### Band gap and mean nearest-neighbour distance of sheets that contain tellurium from calculation

The following table reports calculated band gap and mean nearest-neighbour distance for 14 sheets that contain tellurium, obtained with PBEsol+D3(BJ) in SIESTA 5.4.2.

| crystal | form | band gap (eV) | mean nearest-neighbour distance (Å) |
|---|---|---|---|
| Bi6Te5Se3S | single layer | 1.11 | 2.983 |
| HgPbTeSe | 2 layers | 0.39 | 2.796 |
| Bi2TeSeS | single layer | 1.13 | 2.883 |
| BiSbTe2Se | 3 layers | 0.28 | 2.974 |
| Bi6TeSe3S5 | single layer | 1.06 | 2.838 |
| Bi3SbTe6 | 2 layers | 0.55 | 3.048 |
| BiSbTe3 | 2 layers | 0.49 | 3.047 |
| Bi2Te3 | 2 layers | 0.61 | 3.081 |
| In4TeSe2S | 2 layers | 1.09 | 2.633 |
| Sb2As2Te5Se | 2 layers | 0.41 | 2.864 |
| Bi2Te2Se | single layer | 1.20 | 3.003 |
| GaInTe2 | single layer | 1.45 | 2.677 |
| Ga2In2TeSe3 | 2 layers | 1.01 | 2.535 |
| InTe | single layer | 1.80 | 2.796 |

With a band gap of 1.80 eV, InTe stands at the upper end of the range, while BiSbTe2Se, at 0.28 eV, marks the lower end. The band gap does not follow the mean nearest-neighbour distance in any clear way across the table.